## Crystals of four elements: calculated volume per atom, formation energy and band gap

The table lists the volume per atom, formation energy and band gap of 9 crystals of four elements, calculated with PBEsol in VASP.

```
crystal	volume per atom (Å³)	formation energy (eV/atom)	band gap (eV)
Na3LiTa4O12 (R32)	11.6	-2.7263	2.830
Lu2NbAlO7 (Cm)	14.1	-3.2423	4.107
Ta3Ru3SiGe2 (P-6)	14.9	-0.4764	0.000
ZrTiPdSi3 (Amm2)	15.6	-0.6095	0.000
ZrHf3Sn4S16 (P2/m)	22.9	-0.9475	0.341
Ga4In2As3P3 (P1)	23.0	-0.2869	0.579
GaInBiP (Pmm2)	28.2	-0.0156	0.000
Ag6AsPTe8 (Pm)	29.7	0.0657	0.000
Sr4GeTe4Se (R3m)	32.9	-1.3959	0.946
```

Crystals with a higher formation energy mostly have a smaller band gap. Ga4In2As3P3 does not follow this tendency: its formation energy is higher than that of ZrTiPdSi3 (-0.2869 eV/atom compared with -0.6095 eV/atom), yet its band gap is larger (0.579 eV compared with 0.000 eV).

Band gaps calculated with PBEsol are usually smaller than measured ones.